## Computed band gap, density and volume per atom for crystals that contain selenium

Below are band gap, density and volume per atom for 10 crystals that contain selenium. All numbers come from our own r2SCAN calculations in VASP.

\begin{tabular}{lrrr}
\hline
crystal & band gap (eV) & density (g/cm³) & volume per atom (Å³) \\
\hline
KAuSe (Cmcm) & 2.22 & 5.8 & 30.050 \\
Ag2Sb2Te3Se (I4/mmm) & 0.00 & 7.1 & 26.973 \\
NaBiSe2 (P4/mmm) & 0.00 & 6.3 & 25.751 \\
ZnSe (P4\_2/mnm) & 2.00 & 5.0 & 23.910 \\
Zn4Hg4Se3S5 (Cm) & 0.66 & 6.4 & 23.848 \\
Zn2InCuSe4 (I-42m) & 0.71 & 5.5 & 23.660 \\
Pd3Pb2Se2 (R-3m) & 0.00 & 9.7 & 21.816 \\
Cd3SeS2 (C2/m) & 0.35 & 6.3 & 21.253 \\
GaCuSe2 (P4/mmm) & 0.00 & 6.6 & 18.266 \\
NiSe (rock salt) & 0.00 & 7.5 & 15.205 \\
\hline
\end{tabular}

The table shows the band gap mostly running against the density: higher density, smaller band gap. Compare Zn4Hg4Se3S5 with NaBiSe2: the density of Zn4Hg4Se3S5 is higher (6.4 g/cm³ against 6.3 g/cm³), and still its band gap is larger, at 0.66 eV against 0.00 eV.